### Calculated mean nearest-neighbour distance and surface energy for films with (110) faces that contain silver

The following mean nearest-neighbour distance and surface energy of 7 films with (110) faces that contain silver were calculated with LAMMPS 22 Jul 2025 at the EAM level.

```
crystal,crystal structure,film,mean nearest-neighbour distance (Å),surface energy (J/m²)
AgPb(110),CsCl type,10.3 Å,3.03,0.519
Ag(110),fcc,4.4 Å,2.79,1.032
AgAu5(110),C2/m,8.2 Å,2.71,1.181
Ag5Au4(110),I4/mmm,12.2 Å,2.80,1.222
CoCu2Ag(110),P4/mmm,5.7 Å,2.53,1.389
Co2CuAg(110),P4mm,3.8 Å,2.48,1.556
Cu2AgPt(110),Pmm2,8.8 Å,2.56,1.590
```

A larger mean nearest-neighbour distance generally goes with a lower surface energy across these crystals. Compare Ag5Au4(110) with Ag(110): the mean nearest-neighbour distance is 2.80 Å against 2.79 Å, while the surface energy is 1.222 J/m² against 1.032 J/m², so the surface energy of Ag5Au4(110) is higher despite its larger mean nearest-neighbour distance.